Below: minimum direct gap and effective electron mass for 8 crystals of two elements, as calculated with PW91 in GPAW. Before these runs, the structures had been relaxed using PBEsol. The column for mean atomic mass came from the chemical formula alone, not from any calculation.

| crystal | minimum direct gap (eV) | mean atomic mass (u) | electron mass (mₑ) |
|---|---|---|---|
| Al2O3 (P3_121) | 3.7 | 20 | 0.41 |
| SiS2 (P3_221) | 2.5 | 31 | 0.49 |
| Ga2O3 (P3_121) | 1.8 | 37 | 0.30 |
| SrS (rock salt) | 2.9 | 60 | 0.40 |
| In2O3 (P3_121) | 0.5 | 56 | 0.13 |
| SiO2 (P3_221) | 6.2 | 20 | 0.76 |
| B2O3 (P3_121) | 6.7 | 14 | 1.64 |
| ZnS (P6_3mc) | 2.2 | 49 | 0.18 |

The effective electron mass was largest for B2O3 (1.64 mₑ) and smallest for In2O3 (0.13 mₑ). The table showed a tendency for the effective electron mass to be larger in crystals whose minimum direct gap was larger. Al2O3 and SiS2 were one exception. Although Al2O3 had the larger minimum direct gap (3.7 eV, against 2.5 eV for SiS2), its effective electron mass of 0.41 mₑ was smaller than the 0.49 mₑ of SiS2. Down the group, step by step, the effective electron mass went down without exception: B2O3 1.64 mₑ, Al2O3 0.41 mₑ, Ga2O3 0.30 mₑ, In2O3 0.13 mₑ.